For 10 crystals of space group I4/mmm that contain iodine, the table gives the lattice parameter a and formation energy as calculated with PBE in GPAW.

| crystal | a (Å) | formation energy (eV/atom) |
|---|---|---|
| Ag4AsI | 5.9457 | 0.253 |
| Na4AsI | 6.8972 | -0.541 |
| Li4AsI | 6.0619 | -0.583 |
| K4AsI | 7.8244 | -0.626 |
| CsAuI3 | 8.4625 | -0.855 |
| K2ReI4Cl2 | 8.1156 | -0.946 |
| Cs2SnI4Cl2 | 8.3404 | -1.226 |
| K2MgI4 | 5.8686 | -1.376 |
| CsK3I2Br2 | 7.2615 | -1.702 |
| CsRb3I2Br2 | 7.4259 | -1.730 |

The table shows no clear relation between formation energy and lattice parameter a. With 8.4625 Å, CsAuI3 has the largest lattice parameter a of all, while the lattice parameter a of K2MgI4, 5.8686 Å, is the smallest in the table. Along Li4AsI 6.0619 Å, Na4AsI 6.8972 Å, K4AsI 7.8244 Å, where a single element moves down its group, the lattice parameter a grows at every step. Averaged over the 4 crystals that contain caesium, the lattice parameter a is 7.8726 Å. Over the remaining crystals it is 6.7856 Å.